For 16 crystals of two elements, I ran LDA calculations in CP2K and collected the volume per atom, density of states near the Fermi level and Fermi velocity in the table below. The mean atomic mass column needs no calculation, since it is fixed by the formula.

```
crystal            volume per atom (Å³)  mean atomic mass (u)  DOS within 0.2 eV of the Fermi level (states/eV per atom)  mean Fermi velocity (×10⁵ m/s)
CoCu (WC type)                    10.67                 61.24                                                       1.03                             3.2
TiTe (NiAs type)                  20.22                 87.73                                                       0.74                             2.1
NiS (P4/nmm)                      14.94                 45.38                                                       1.06                             3.4
NiMo (P4/mmm)                     12.44                 77.32                                                       1.02                             4.1
CoNi2 (CdI2 type)                 10.10                 58.77                                                       1.13                             3.2
Cr2In (I4/mmm)                    13.76                 72.94                                                       0.87                             3.0
ZrH2 (fluorite)                    8.79                 31.08                                                       0.45                             2.7
ZnAg (R-3m)                       14.97                 86.62                                                       0.28                            11.8
GaSe (I4/mmm)                     19.53                 74.35                                                       0.24                             4.9
NiSb (NiAs type)                  16.57                 90.23                                                       0.52                             5.9
ZrP (rock salt)                   17.56                 61.10                                                       0.43                             8.4
NiBi (NiAs type)                  18.43                133.84                                                       0.64                             6.2
InSb (Immm)                       26.22                118.29                                                       0.39                            12.5
GePb2 (fluorite)                  28.33                162.34                                                       0.32                             8.4
Ag3Sn (P-3m1)                     18.32                110.58                                                       0.29                            11.4
HgSe (rock salt)                  22.28                139.78                                                       0.50                             7.3
```

Of all entries, CoNi2 has the highest density of states near the Fermi level (1.13 states/eV per atom), while the density of states near the Fermi level of GaSe is lowest (0.24 states/eV per atom). The density of states near the Fermi level and the Fermi velocity tend to move in opposite directions in this table. NiMo has a higher density of states near the Fermi level than ZrH2 (1.02 states/eV per atom vs. 0.45 states/eV per atom), yet the Fermi velocity of NiMo is higher: 4.1 ×10⁵ m/s vs. 2.7 ×10⁵ m/s. Split the table into the 5 crystals that contain nickel and the others: the mean density of states near the Fermi level is 0.87 states/eV per atom for the first group and 0.50 states/eV per atom for the second.